# Table of density and mean nearest-neighbour distance for crystals that contain sulfur

The table below lists the density and mean nearest-neighbour distance of 9 crystals that contain sulfur, as I calculated them with LDA in SIESTA. The mean atomic mass is listed for reference and follows from the formula alone.

| crystal | structure | density (g/cm³) | mean atomic mass (u) | mean nearest-neighbour distance (Å) |
|---|---|---|---|---|
| MgSnPb4Se4S2 | P2/m | 7.288 | 113 | 2.876 |
| Ge3SeS2 | P-3m1 | 5.007 | 60 | 2.698 |
| Ba2ZrS4 | I4/mmm | 4.424 | 71 | 2.637 |
| BaSrPb2S6 | I-42m | 5.056 | 83 | 2.600 |
| Mg2TeS | P3m1 | 3.179 | 52 | 2.541 |
| Cd3Se2S | Cmc2_1 | 5.554 | 88 | 2.536 |
| HfPtSe2S2 | P2/m | 7.947 | 99 | 2.475 |
| W3MoSe6S2 | Pm | 8.545 | 99 | 2.459 |
| AlGaS3 | Cm | 3.465 | 39 | 2.291 |

In most pairs of crystals, the one with the higher mean atomic mass also has the higher density. The tendency does not hold for MgSnPb4Se4S2 and W3MoSe6S2. The mean atomic mass of MgSnPb4Se4S2 is higher (113 u against 99 u), but its density (7.288 g/cm³) is lower than that of W3MoSe6S2 (8.545 g/cm³).

The lower density of MgSnPb4Se4S2 comes from the larger volume per atom: 25.667 Å³ for MgSnPb4Se4S2 against 19.196 Å³ for W3MoSe6S2. This more than makes up for the heavier atoms of MgSnPb4Se4S2. No crystal here has a density above that of W3MoSe6S2 (8.545 g/cm³) or below that of Mg2TeS (3.179 g/cm³). With LDA, I expect the volumes to be slightly too small and the densities accordingly slightly too high.